Quantum ESPRESSO 7.5 was used with revPBE to calculate volume per atom, density of states near the Fermi level and Fermi velocity. The calculations cover 9 crystals of the Cu3Au type. The table below gives the results. The column for mean atomic mass does not come from the calculations. It is derived from the formula of each crystal.

\begin{tabular}{lrrrr}
\hline
crystal & volume per atom (Å³) & DOS within 0.2 eV of the Fermi level (states/eV per atom) & mean atomic mass (u) & mean Fermi velocity (×10⁵ m/s) \\
\hline
Ni3Pt & 12.4 & 1.63 & 93 & 2.538 \\
Zr3Hf & 23.5 & 1.53 & 113 & 4.211 \\
Fe3Pt & 13.3 & 1.11 & 91 & 3.074 \\
Zr3Si & 20.3 & 1.02 & 75 & 3.393 \\
FePt3 & 15.1 & 1.01 & 160 & 3.269 \\
FePd3 & 15.0 & 0.79 & 94 & 3.157 \\
InPt3 & 16.8 & 0.79 & 175 & 3.778 \\
Zr3Al & 21.3 & 0.77 & 75 & 3.126 \\
AlPt3 & 15.2 & 0.71 & 153 & 3.698 \\
\hline
\end{tabular}

The volume per atom and the Fermi velocity mostly rise together. Where the volume per atom is larger, the Fermi velocity is usually higher too. Zr3Al and AlPt3 are an example of an exception. Although the volume per atom of Zr3Al is larger, at 21.3 Å³ against 15.2 Å³, its Fermi velocity is lower, at 3.126 ×10⁵ m/s against 3.698 ×10⁵ m/s. Averaged over the 3 crystals that contain zirconium, the volume per atom is 21.7 Å³. Averaged over the others, it is 14.6 Å³.